The table lists 9 crystals that contain antimony. For each one it gives the density, density of states near the Fermi level and maximum zone-centre phonon frequency without LO shift. All values were calculated with PBE+D3 in CP2K.

\begin{tabular}{lrrrr}
\hline
crystal & structure & density (g/cm³) & DOS within 0.2 eV of the Fermi level (states/eV per atom) & max. phonon at Γ, no LO shift (cm⁻¹) \\
\hline
Bi4Sb & I4/mmm & 10.4 & 0.62 & 75.6 \\
BaSb2 & P6/mmm & 5.8 & 0.57 & 95.1 \\
In2Ag4SnSb & Pmm2 & 8.5 & 0.39 & 154.5 \\
Ga2InSbP2 & P3m1 & 4.8 & 0.14 & 327.9 \\
GeSn2Sb & Cm & 6.8 & 0.48 & 150.8 \\
Ga2InSbN2 & P3m1 & 6.4 & 0.23 & 616.1 \\
Al2Ga3Sb3N2 & Imm2 & 5.3 & 0.15 & 681.2 \\
AgSb & WC type & 8.3 & 0.40 & 129.9 \\
LiAg2Sb & Heusler & 7.6 & 0.12 & 232.8 \\
\hline
\end{tabular}

Crystals with a higher maximum zone-centre phonon frequency without LO shift tend to have a lower density of states near the Fermi level. The trend is not strict. For Ga2InSbN2 the maximum zone-centre phonon frequency without LO shift is 616.1 cm⁻¹, for LiAg2Sb it is 232.8 cm⁻¹. So Ga2InSbN2 has the higher maximum zone-centre phonon frequency without LO shift. But the density of states near the Fermi level of Ga2InSbN2 (0.23 states/eV per atom) is higher than that of LiAg2Sb (0.12 states/eV per atom). Al2Ga3Sb3N2 has the highest maximum zone-centre phonon frequency without LO shift in the table, with 681.2 cm⁻¹. Bi4Sb has the lowest maximum zone-centre phonon frequency without LO shift, with 75.6 cm⁻¹. Group the crystals by whether they contain gallium. The 3 that do have a mean maximum zone-centre phonon frequency without LO shift of 541.7 cm⁻¹. Those that do not have a mean of 139.8 cm⁻¹.

Keep in mind that some of these crystals exist only on paper. Calculations like these cannot tell whether all of them can be made.